The distance to the site's neighbours and change in volume per atom of 7 point defects in crystals that contain aluminium were calculated with PET-OMat-S in UPET 0.3.1 and are listed below.

```json
[
  {"crystal": "GaAlN2", "crystal structure": "Pmn2_1", "defect": "Si-doped, cell of 32 atoms", "mean distance to neighbours (Å)": 1.792, "change in volume (%)": -1.53},
  {"crystal": "AlAuO2", "crystal structure": "R-3m", "defect": "N-doped, cell of 28 atoms", "mean distance to neighbours (Å)": 1.944, "change in volume (%)": -0.19},
  {"crystal": "Al2CoNi", "crystal structure": "P4/mmm", "defect": "12.5% Fe", "mean distance to neighbours (Å)": 2.484, "change in volume (%)": -0.04},
  {"crystal": "LiAlS2", "crystal structure": "R3m", "defect": "Mg-doped, cell of 28 atoms", "mean distance to neighbours (Å)": 2.500, "change in volume (%)": 1.23},
  {"crystal": "AlGa2AsP2", "crystal structure": "P3m1", "defect": "25% Sn", "mean distance to neighbours (Å)": 2.691, "change in volume (%)": 6.22},
  {"crystal": "Ti5Al2C3", "crystal structure": "R-3m", "defect": "16.7% In", "mean distance to neighbours (Å)": 3.022, "change in volume (%)": 1.25},
  {"crystal": "Ba3Al3Ga2", "crystal structure": "P6_3/mmc", "defect": "K-doped, cell of 32 atoms", "mean distance to neighbours (Å)": 3.607, "change in volume (%)": 0.04}
]
```

The change in volume per atom is largest for AlGa2AsP2 with 25% Sn (6.22 %) and smallest for Si-doped GaAlN2 (-1.53 %). The distance to the site's neighbours tends to be larger where the change in volume per atom is larger. An exception: the change in volume per atom of AlGa2AsP2 with 25% Sn is larger than that of K-doped Ba3Al3Ga2 (6.22 % against 0.04 %), but its distance to the site's neighbours is smaller (2.691 Å against 3.607 Å).